The table lists substitution energy, maximum atomic spin moment and maximum gap near the Fermi level for 13 point defects in crystals that contain calcium. All values were calculated with r2SCAN in VASP.

```
crystal   crystal structure                      defect  substitution energy (eV)  max. spin moment of an atom (μB)  max. gap near the Fermi level (eV)
CaSeO4               I4_1/a   F-doped, cell of 24 atoms                    -0.672                             0.227                                 2.8
SrCaOsH6              F-43m  Co-doped, cell of 36 atoms                     1.317                             0.636                                 1.8
CaClF              P6_3/mmc  La-doped, cell of 24 atoms                     1.562                             0.425                                 5.7
CaAl2O4              P2_1/m  Sc-doped, cell of 28 atoms                     1.648                             0.698                                 4.7
CaZnC2O6                R-3  Ga-doped, cell of 40 atoms                     2.806                             0.160                                 4.2
CaSe              rock salt  As-doped, cell of 32 atoms                     3.274                             0.281                                 2.1
Ba2CaWO6               I4/m   K-doped, cell of 30 atoms                     4.704                             0.098                                 3.3
CaCrF4               I4/mcm   H-doped, cell of 24 atoms                     4.912                             3.777                                 2.2
Ca2SnO4                Pbam  Cd-doped, cell of 28 atoms                     5.252                             0.259                                 2.5
Ca2Br3Cl                 Pm  Ag-doped, cell of 24 atoms                     6.542                             0.323                                 4.2
SrCaO2                 R-3m  As-doped, cell of 28 atoms                     7.115                             0.355                                 1.8
CaCdC2O6                R-3  Ag-doped, cell of 40 atoms                     7.928                             0.403                                 3.5
CaF2               fluorite  Ta-doped, cell of 24 atoms                     8.746                             0.836                                 6.7
```

The largest maximum atomic spin moment is that of H-doped CaCrF4, at 3.777 μB. The smallest maximum atomic spin moment is that of K-doped Ba2CaWO6, at 0.098 μB. No clear trend connects substitution energy with maximum atomic spin moment for these crystals. Split the table by whether the crystals contain fluorine. The 3 that do have a mean maximum atomic spin moment of 1.679 μB. The others average 0.344 μB.